Results for films with (001) faces: ionisation energy and electron affinity

This table collects calculated ionisation energy and electron affinity for 11 films with (001) faces, obtained with HSE06 in VASP 6.6.1. A prior relaxation with PBEsol provided the crystal structures for these calculations.

| crystal | crystal structure | film | ionisation energy (eV) | electron affinity (eV) |
|---|---|---|---|---|
| Ti3Se2O4(001) | – | 7 Å, Se at the surface | 6.66 | 5.19 |
| Sc3In2N5(001) | – | 11 Å, In at the surface | 4.36 | 3.26 |
| CsAgCl2(001) | – | 14 Å, Ag at the surface | 7.87 | 4.31 |
| PbTe(001) | rock salt | 19.3 Å | 4.88 | 3.48 |
| CaBr2(001) | Pnnm | 4.3 Å | 8.28 | 2.25 |
| InI(001) | Cmcm | 14.1 Å | 5.40 | 3.36 |
| CsCl(001) | – | 14 Å, Cs at the surface | 6.74 | 0.90 |
| PbS(001) | rock salt | 14.8 Å | 4.60 | 3.36 |
| HfO2(001) | P2_1/c | 5.2 Å | 8.24 | 2.31 |
| SnSe(001) | rock salt | 11.9 Å | 4.18 | 3.50 |
| SiO2(001) | P4_32_12 | 8.8 Å | 9.33 | 4.02 |

Of all entries, SiO2(001) has the highest ionisation energy, 9.33 eV, and SnSe(001) the lowest, 4.18 eV. No clear tendency links the electron affinity of these crystals to their ionisation energy.